**Young's modulus, formation energy and Poisson's ratio of crystals of space group I4/mmm that contain platinum**

Below you'll find 17 crystals of space group I4/mmm that contain platinum with their Young's modulus, formation energy and Poisson's ratio. These are calculated values. The method was PBEsol, run in the unnamed plane-wave code.

```json
[
  {"crystal": "MgPd2Pt5", "Young's modulus (GPa)": 238.9, "formation energy (eV/atom)": -0.32, "Poisson's ratio": 0.33},
  {"crystal": "Fe2NiPt5", "Young's modulus (GPa)": 272.6, "formation energy (eV/atom)": -0.17, "Poisson's ratio": 0.32},
  {"crystal": "Pt5Rh3", "Young's modulus (GPa)": 293.9, "formation energy (eV/atom)": -0.01, "Poisson's ratio": 0.33},
  {"crystal": "NbPt2", "Young's modulus (GPa)": 193.2, "formation energy (eV/atom)": -0.68, "Poisson's ratio": 0.38},
  {"crystal": "Co2Ni5Pt", "Young's modulus (GPa)": 294.5, "formation energy (eV/atom)": -0.01, "Poisson's ratio": 0.29},
  {"crystal": "NiCu2Pt", "Young's modulus (GPa)": 168.6, "formation energy (eV/atom)": -0.06, "Poisson's ratio": 0.37},
  {"crystal": "MnCo5Pt2", "Young's modulus (GPa)": 287.0, "formation energy (eV/atom)": -0.04, "Poisson's ratio": 0.28},
  {"crystal": "Co2NiPt5", "Young's modulus (GPa)": 310.5, "formation energy (eV/atom)": -0.05, "Poisson's ratio": 0.30},
  {"crystal": "Al2Pt", "Young's modulus (GPa)": 123.3, "formation energy (eV/atom)": -0.72, "Poisson's ratio": 0.37},
  {"crystal": "LiPt8", "Young's modulus (GPa)": 266.9, "formation energy (eV/atom)": -0.17, "Poisson's ratio": 0.33},
  {"crystal": "ZrPt8", "Young's modulus (GPa)": 257.6, "formation energy (eV/atom)": -0.51, "Poisson's ratio": 0.34},
  {"crystal": "Cr2Pd5Pt", "Young's modulus (GPa)": 241.2, "formation energy (eV/atom)": -0.09, "Poisson's ratio": 0.31},
  {"crystal": "PtRhRu2", "Young's modulus (GPa)": 482.7, "formation energy (eV/atom)": 0.05, "Poisson's ratio": 0.25},
  {"crystal": "Ni3PtSi4Ge4", "Young's modulus (GPa)": 104.3, "formation energy (eV/atom)": -0.36, "Poisson's ratio": 0.38},
  {"crystal": "Al2NiPt5", "Young's modulus (GPa)": 277.2, "formation energy (eV/atom)": -0.67, "Poisson's ratio": 0.31},
  {"crystal": "Cu2AgPt", "Young's modulus (GPa)": 146.5, "formation energy (eV/atom)": -0.04, "Poisson's ratio": 0.37},
  {"crystal": "V8Pt", "Young's modulus (GPa)": 191.1, "formation energy (eV/atom)": -0.21, "Poisson's ratio": 0.35}
]
```

Crystals with a higher Young's modulus mostly have a lower Poisson's ratio. It is a tendency, not a strict rule. Compare Pt5Rh3 with Cr2Pd5Pt. Pt5Rh3 has the higher Young's modulus of the two, 293.9 GPa against 241.2 GPa. Its Poisson's ratio is still higher, 0.33 against 0.31. NbPt2 and Al2Pt form a further exception. NbPt2 has 193.2 GPa for its Young's modulus and Al2Pt has 123.3 GPa, so the Young's modulus of NbPt2 is higher. Even so, NbPt2 has a Poisson's ratio of 0.38, which is higher than the 0.37 of Al2Pt. The Young's modulus of PtRhRu2 is the highest here, 482.7 GPa. The Young's modulus of Ni3PtSi4Ge4 is the lowest, 104.3 GPa.